The table below lists maximum atomic spin moment and maximum gap near the Fermi level for 8 point defects in crystals that contain silicon, all calculated with LDA in SIESTA 5.4.2. All structures used here come from an earlier relaxation with PBEsol.

```
crystal	crystal structure	defect	max. spin moment of an atom (μB)	max. gap near the Fermi level (eV)
HfSi5N8	I-4	N vacancy (next to 3 Si), cell of 27 atoms	0.37	1.264
Si3N4	P6_3/m	N interstitial, cell of 29 atoms	0.37	2.037
Si5GeN8	I-4	Si vacancy (site 2 of 2), cell of 27 atoms	0.51	2.568
Si3Ge3N8	R3	Si vacancy, cell of 27 atoms	0.68	2.067
MgSiN2	Pna2_1	C-doped, cell of 32 atoms	0.58	3.304
Zr2SiGeO8	I-4	Zr vacancy (site 2 of 2), cell of 23 atoms	0.72	3.201
ZrHfSi2O8	I-4m2	Si vacancy (site 2 of 2), cell of 35 atoms	0.80	3.704
Si2GeO6	C2	16.7% N	0.82	3.298
```

Sorting by maximum atomic spin moment mostly sorts by maximum gap near the Fermi level as well: crystals with a larger maximum atomic spin moment generally show a larger maximum gap near the Fermi level. The Zr vacancy in Zr2SiGeO8 goes against this: its maximum atomic spin moment is larger than that of C-doped MgSiN2 (0.72 μB against 0.58 μB), yet its maximum gap near the Fermi level is smaller (3.201 eV against 3.304 eV). If we split the table, the 3 crystals that contain oxygen come to 3.401 eV on average for maximum gap near the Fermi level, and the remaining ones to 2.248 eV.